The band gap and mean nearest-neighbour distance shown for the following 9 crystals of space group Immm were obtained by calculation, with r2SCAN+rVV10 as the method and VASP as the code.

| crystal | band gap (eV) | mean nearest-neighbour distance (Å) |
|---|---|---|
| MgPb2S3 | 0.88 | 2.740 |
| MgCd2S3 | 1.15 | 2.653 |
| Li2PdO2 | 1.58 | 1.944 |
| CuBiO2 | 0.76 | 1.916 |
| SiSnPb2O8 | 0.40 | 1.914 |
| Hf2SiSnO8 | 2.77 | 1.901 |
| SiGeSn2O8 | 2.33 | 1.855 |
| SiGe3O8 | 3.06 | 1.827 |
| Mg3BeC8 | 2.63 | 1.523 |

At 2.740 Å, the mean nearest-neighbour distance of MgPb2S3 is the largest in the set. At the other end is Mg3BeC8, with 1.523 Å. On the whole, the mean nearest-neighbour distance and the band gap move in opposite directions: a larger mean nearest-neighbour distance mostly goes with a smaller band gap.

Compare MgCd2S3 with SiSnPb2O8: the mean nearest-neighbour distance is 2.653 Å for MgCd2S3 and 1.914 Å for SiSnPb2O8, so MgCd2S3 has the larger mean nearest-neighbour distance. Its band gap, however, is larger, 1.15 eV against 0.40 eV. Compare Li2PdO2 (mean nearest-neighbour distance 1.944 Å, band gap 1.58 eV) with SiSnPb2O8 (mean nearest-neighbour distance 1.914 Å, band gap 0.40 eV): the first property is nearly equal, the second is not.